Lattice parameter b, minimum direct gap and lattice parameter a for a set of crystals of space group Cmmm

For this exercise I calculated the lattice parameter b, minimum direct gap and lattice parameter a of 6 crystals of space group Cmmm with PBE+U, running VASP, and collected the results in the table below. Unlike the other columns, the mean atomic mass needs no calculation beyond the formula.

| crystal | b (Å) | minimum direct gap (eV) | a (Å) | mean atomic mass (u) |
|---|---|---|---|---|
| CaCdF4 | 7.420 | 4.49 | 7.3439 | 38.08 |
| MgCdF4 | 7.080 | 4.34 | 7.0517 | 35.45 |
| ZnCdF4 | 7.067 | 3.67 | 6.9827 | 42.30 |
| BeCdF4 | 6.830 | 4.01 | 6.4341 | 32.90 |
| Si3SnO8 | 6.291 | 3.05 | 6.0925 | 27.58 |
| TiSi3O8 | 6.204 | 2.31 | 6.0766 | 21.68 |

As a rule, where the lattice parameter a is larger, the minimum direct gap is larger too. There are exceptions, such as ZnCdF4 and BeCdF4: ZnCdF4 has the larger lattice parameter a (6.9827 Å against 6.4341 Å), yet its minimum direct gap is smaller (3.67 eV against 4.01 eV). Of all entries, CaCdF4 has the largest minimum direct gap, at 4.49 eV, and TiSi3O8 the smallest, at 2.31 eV.